**Crystals that contain rubidium: transverse speed of sound and bulk modulus**

We calculate the transverse speed of sound and bulk modulus of 13 crystals that contain rubidium. We use PBEsol and run the calculations in VASP. The table below shows the results.

```
crystal                    transverse speed of sound (km/s)  bulk modulus (GPa)
CsRbPtI6 (F-43m)                                        1.0                11.9
RbAg2I3 (Cmcm)                                          1.1                12.8
RbAg3Br4 (Pm-3m)                                        1.3                35.5
CsRbPdCl6 (F-43m)                                       1.4                12.7
Rb2SnCl6 (Fm-3m)                                        1.5                13.1
RbKPtCl6 (F-43m)                                        1.5                14.9
Rb2SiF6 (Fm-3m)                                         1.6                20.8
CsRb2Cl3 (P-3m1)                                        1.7                19.5
RbKS3 (Cmc2_1)                                          1.9                17.6
Rb2KTaNb2O9 (P3m1)                                      2.5               127.0
RbLaO2 (R-3m)                                           2.6                71.9
RbLiS (P6_3/mmc)                                        2.6                28.1
RbCaF3 (cubic perovskite)                               2.9                53.6
```

The bulk modulus and the transverse speed of sound tend to rise together. A higher bulk modulus usually goes with a higher transverse speed of sound. RbKS3 has a bulk modulus of 17.6 GPa and a transverse speed of sound of 1.9 km/s. RbAg3Br4 has a higher bulk modulus, 35.5 GPa. Its transverse speed of sound, 1.3 km/s, is nonetheless lower. This pair goes against the trend.

Rb2KTaNb2O9 and RbCaF3 give one more counterexample. Here Rb2KTaNb2O9 has the higher bulk modulus: 127.0 GPa versus 53.6 GPa. But the transverse speed of sound of Rb2KTaNb2O9 is 2.5 km/s, and that value is lower than the 2.9 km/s of RbCaF3. Rb2KTaNb2O9 has the highest bulk modulus in the table, at 127.0 GPa. CsRbPtI6 has the lowest, at 11.9 GPa.